# Overview of maximum zone-centre phonon frequency without LO shift and Debye temperature in crystals of four elements

This table collects calculated maximum zone-centre phonon frequency without LO shift and Debye temperature for 13 crystals of four elements, obtained with PET-OMAD-S in UPET 0.3.1.

<table>
<tr><th>crystal</th><th>structure</th><th>max. phonon at Γ, no LO shift (cm⁻¹)</th><th>elastic Debye temperature (K)</th></tr>
<tr><td>In6SbAs4P</td><td>P3m1</td><td>299</td><td>202.44</td></tr>
<tr><td>Zn2GaAgS4</td><td>Pmn2_1</td><td>359</td><td>303.06</td></tr>
<tr><td>NbSiGeC</td><td>P3m1</td><td>636</td><td>405.55</td></tr>
<tr><td>Al2InP2N</td><td>P3m1</td><td>675</td><td>426.60</td></tr>
<tr><td>HfTiTa2Si8</td><td>Pm</td><td>446</td><td>445.86</td></tr>
<tr><td>TiTaSi2Ge2</td><td>F222</td><td>371</td><td>490.04</td></tr>
<tr><td>Hf3Ti2WN6</td><td>C2/m</td><td>617</td><td>529.91</td></tr>
<tr><td>HfTi3CN</td><td>Amm2</td><td>664</td><td>575.35</td></tr>
<tr><td>HfTiWC3</td><td>P3m1</td><td>696</td><td>585.45</td></tr>
<tr><td>Sc3Al2GaN6</td><td>R3</td><td>676</td><td>589.62</td></tr>
<tr><td>Nb3VSiC3</td><td>P3m1</td><td>659</td><td>620.43</td></tr>
<tr><td>Ti2WCN2</td><td>Imm2</td><td>740</td><td>653.72</td></tr>
<tr><td>YScAl2N4</td><td>P2/m</td><td>678</td><td>743.77</td></tr>
</table>

The maximum zone-centre phonon frequency without LO shift ranges from 299 cm⁻¹ for In6SbAs4P to 740 cm⁻¹ for Ti2WCN2. Most crystals with a higher maximum zone-centre phonon frequency without LO shift also show a higher Debye temperature, although the pattern is not strict. NbSiGeC has a higher maximum zone-centre phonon frequency without LO shift than TiTaSi2Ge2 (636 cm⁻¹ against 371 cm⁻¹), yet its Debye temperature is lower: 405.55 K against 490.04 K. Al2InP2N and YScAl2N4 have nearly the same maximum zone-centre phonon frequency without LO shift, 675 cm⁻¹ and 678 cm⁻¹, but clearly different Debye temperature: 426.60 K against 743.77 K.